I ran HSE06 calculations in the unnamed code for 11 crystals of space group I4/mmm, and the table below gives the density, density of states near the Fermi level and volume per atom that came out of them. The mean atomic mass is listed only for reference, since it follows from the formula rather than from the calculations.

| crystal | density (g/cm³) | DOS within 0.2 eV of the Fermi level (states/eV per atom) | mean atomic mass (u) | volume per atom (Å³) |
|---|---|---|---|---|
| AlIr7 | 20.4 | 0.53 | 171.57 | 13.954 |
| Nb8Cr | 8.6 | 1.08 | 88.36 | 17.125 |
| Ti4CN2 | 5.1 | 0.43 | 33.07 | 10.815 |
| InNi4Sn2Sb | 8.3 | 0.49 | 88.60 | 17.619 |
| Hf2TaC3 | 13.3 | 0.17 | 95.66 | 11.923 |
| CuAuSn | 11.5 | 0.25 | 126.41 | 18.277 |
| AlPd7 | 10.9 | 0.75 | 96.49 | 14.709 |
| SrPd2Ge2 | 7.4 | 0.45 | 89.14 | 19.973 |
| NbAl5Ni2 | 5.2 | 0.18 | 43.15 | 13.809 |
| Sc2Al4FeGe2 | 4.4 | 0.34 | 44.33 | 16.867 |
| AuPd3 | 13.7 | 0.95 | 129.06 | 15.608 |

The mean atomic mass follows the density fairly well, in the sense that crystals whose density is higher mostly have a higher mean atomic mass too. An example that does not follow the pattern is Nb8Cr, whose density of 8.6 g/cm³ exceeds the 7.4 g/cm³ of SrPd2Ge2, while the mean atomic mass of Nb8Cr (88.36 u) is lower than that of SrPd2Ge2 (89.14 u). Although the atoms of SrPd2Ge2 are heavier than those of Nb8Cr, SrPd2Ge2 is less dense. The reason is the volume per atom: 19.973 Å³ for SrPd2Ge2 against 17.125 Å³ for Nb8Cr. Density is mean atomic mass over volume per atom, so the extra room more than makes up for the heavier atoms.